# The volume per atom, formation energy and density of crystals of space group P1

The table lists the volume per atom, formation energy and density of 13 crystals of space group P1. All values were calculated with PBE in VASP 6.6.1.

| crystal | volume per atom (Å³) | formation energy (eV/atom) | density (g/cm³) |
|---|---|---|---|
| LuYNb2O8 | 12.02 | -3.13 | 6.6 |
| TaNbSb2O10 | 12.24 | -2.03 | 6.6 |
| Y2Al2GaInN6 | 13.83 | -0.99 | 5.0 |
| TaNb3As3P | 17.25 | -0.73 | 8.6 |
| MgZnSiGeN4 | 11.28 | -0.68 | 4.5 |
| CsRbSb4S8 | 30.91 | -0.52 | 3.7 |
| GaIn3Se3S3 | 23.82 | -0.46 | 5.2 |
| Ni4SbAsP2S4 | 15.50 | -0.31 | 5.5 |
| GaInAsP | 24.98 | -0.28 | 4.8 |
| MgSi2Ge2Sn3N8 | 13.26 | -0.25 | 5.4 |
| GeSnTeSe | 29.54 | -0.23 | 5.6 |
| AlGa2In3Sb6 | 33.13 | -0.12 | 5.2 |
| In5AsP3N | 24.58 | -0.10 | 5.1 |

As a tendency, the volume per atom is larger in crystals whose formation energy is higher. This does not hold for every pair. The tendency fails for MgSi2Ge2Sn3N8 and CsRbSb4S8. Of the two, MgSi2Ge2Sn3N8 has the higher formation energy, with -0.25 eV/atom against -0.52 eV/atom. But the volume per atom of MgSi2Ge2Sn3N8 is smaller: 13.26 Å³ against 30.91 Å³. At the top of the range in volume per atom stands AlGa2In3Sb6, with 33.13 Å³. At the bottom stands MgZnSiGeN4, with 11.28 Å³.